**Table of band gaps for crystals that contain bismuth**

The table holds calculated band gaps. It covers 17 crystals that contain bismuth. The method is G0W0@PBE, and the program is VASP 6.6.1. Before these calculations, all structures had been relaxed with PBEsol. Unlike the other columns, the mean atomic mass needs no calculation. It is fixed by the formula. Not every crystal listed here is known to be synthesizable. Some are hypothetical.

```
crystal,structure,mean atomic mass (u),band gap (eV)
HfCoBi,half-Heusler,148.80,1.043
YNiBi,half-Heusler,118.86,0.709
BaLiBi,P6_3/mmc,117.75,0.863
ScNiBi,half-Heusler,104.21,0.503
Ca2BiI,P3m1,104.01,2.147
KMgBi,P4/nmm,90.79,0.852
ScBiTeO2,I4mm,82.71,1.512
K3Bi,Fm-3m,81.57,0.770
LiMgBi,half-Heusler,80.08,1.187
CuBiO2,P2_1/m,76.13,1.137
CaMg2BiAs,P3m1,74.52,1.242
MgTiBi2S6,R3,68.25,1.742
ScBiO3,P3m1,60.39,1.924
ScBiO3,R3m,60.39,3.836
Rb2LiBiCl6,P4/mmm,59.96,2.707
BiVO4,I4_1/a,53.99,3.372
ScAl2BiO6,R3,40.39,4.332
```

Crystals with a larger band gap mostly have a lower mean atomic mass. Ca2BiI and CuBiO2 run against this tendency. The band gap of Ca2BiI is larger, at 2.147 eV against 1.137 eV. Yet its mean atomic mass is higher, at 104.01 u against 76.13 u. HfCoBi and ScNiBi are a further exception. HfCoBi has the larger band gap, at 1.043 eV against 0.503 eV. Its mean atomic mass is still higher, at 148.80 u against 104.21 u. The 6 crystals that contain oxygen have a mean band gap of 2.685 eV. The others have a mean of 1.251 eV. The band gap ranges from 0.503 eV for ScNiBi to 4.332 eV for ScAl2BiO6.